Listed below are the distance to the site's neighbours and change in volume per atom of 11 point defects in crystals that contain molybdenum. None of the values is taken from experiment: each was calculated with r2SCAN+D3(BJ), with the unnamed plane-wave code used for the runs.

```
crystal     crystal structure                      defect  mean distance to neighbours (Å)  change in volume (%)
W2Mo2TeSe7                 Cm  Bi-doped, cell of 48 atoms                             2.88                   0.2
MoTe2                  P2_1/m                    6.25% As                             2.57                  −1.3
WMoS4                      Cm  As-doped, cell of 36 atoms                             2.53                  −0.4
MoS2                      R3m                    12.5% As                             2.52                  −1.4
TaMoSe2S2               P-6m2   P-doped, cell of 24 atoms                             2.45                   0.1
W3MoS8                  P-6m2   P-doped, cell of 36 atoms                             2.41                  −0.3
MoN                   WC type  As-doped, cell of 36 atoms                             2.39                   3.9
WMoSeS3                  P3m1   V-doped, cell of 24 atoms                             2.36                  −1.1
AlMoB                    Cmcm                       10% W                             2.34                   0.0
Ga2Mo2C              P6_3/mmc                       25% V                             2.02                  −2.9
TaMo3Se2S6                 Pm   N-doped, cell of 24 atoms                             1.99                  −0.3
```

If the crystals are sorted by change in volume per atom, the values of distance to the site's neighbours show no recognisable trend.